The values below were calculated, not measured. They cover degree of spin polarisation near the Fermi level, net spin moment per atom and density of states near the Fermi level for 8 crystals that contain iron and were obtained with AM05 in VASP 6.6.1. The crystal structures had been relaxed with PBEsol beforehand.

| crystal | structure | degree of spin polarisation (%) | net moment per atom (μB) | DOS within 0.2 eV of the Fermi level (states/eV per atom) |
|---|---|---|---|---|
| FeCoB2 | I-4m2 | 44.4 | 0.4 | 0.576 |
| Fe3Mo3Sn2 | Amm2 | 2.0 | 0.9 | 0.664 |
| Fe3Sn | P6_3/mmc | 10.9 | 1.6 | 0.681 |
| Fe3NiB2 | Fmm2 | 19.7 | 1.0 | 0.742 |
| FeCoB | Ima2 | 27.6 | 1.0 | 0.762 |
| Fe4CoPd5 | P4/mmm | 63.4 | 1.5 | 0.801 |
| MnFeCo3Pd3 | P2/m | 54.3 | 1.5 | 0.975 |
| ThFe2 | cubic Laves | 53.8 | 1.0 | 1.360 |

The highest density of states near the Fermi level was found for ThFe2, at 1.360 states/eV per atom. The lowest density of states near the Fermi level was that of FeCoB2, at 0.576 states/eV per atom. In most pairs of crystals, the one with the higher degree of spin polarisation near the Fermi level also had the higher density of states near the Fermi level. The comparison of FeCoB2 with Fe3Sn ran the other way. With 44.4 % against 10.9 %, FeCoB2 had the higher degree of spin polarisation near the Fermi level, yet its density of states near the Fermi level of 0.576 states/eV per atom was lower than the 0.681 states/eV per atom of Fe3Sn. A similar degree of spin polarisation near the Fermi level (54.3 % for MnFeCo3Pd3, 53.8 % for ThFe2) did not mean a similar density of states near the Fermi level, which came out as 0.975 states/eV per atom and 1.360 states/eV per atom.